Maximum zone-centre phonon frequency without LO shift, minimum direct gap and volume per atom of crystals of two elements

This table collects calculated values for 6 crystals of two elements. The properties shown are maximum zone-centre phonon frequency without LO shift, minimum direct gap and volume per atom, and every value comes from WC calculations in ABINIT 10.8.3.

```
crystal          max. phonon at Γ, no LO shift (cm⁻¹)  minimum direct gap (eV)  volume per atom (Å³)
BaF2 (fluorite)                                244.56                     7.03                  19.4
Ag2Se (Pn-3m)                                  275.15                     1.39                  29.4
SrF2 (fluorite)                                283.80                     7.16                  15.9
CaF2 (fluorite)                                319.30                     7.64                  13.2
Ag2S (Pn-3m)                                   381.25                     1.61                  25.4
WO3 (ReO3 type)                                579.33                     1.58                  13.8
```

In this table, a larger minimum direct gap mostly comes with a smaller volume per atom. We should read this as a tendency, since not every pair of crystals follows it. We can see an exception when we compare BaF2 with WO3. BaF2 has the larger minimum direct gap (7.03 eV against 1.58 eV), and yet its volume per atom of 19.4 Å³ is larger than the 13.8 Å³ of WO3. Of all the crystals in the table, Ag2Se has the largest volume per atom, at 29.4 Å³, and CaF2 has the smallest volume per atom, at 13.2 Å³.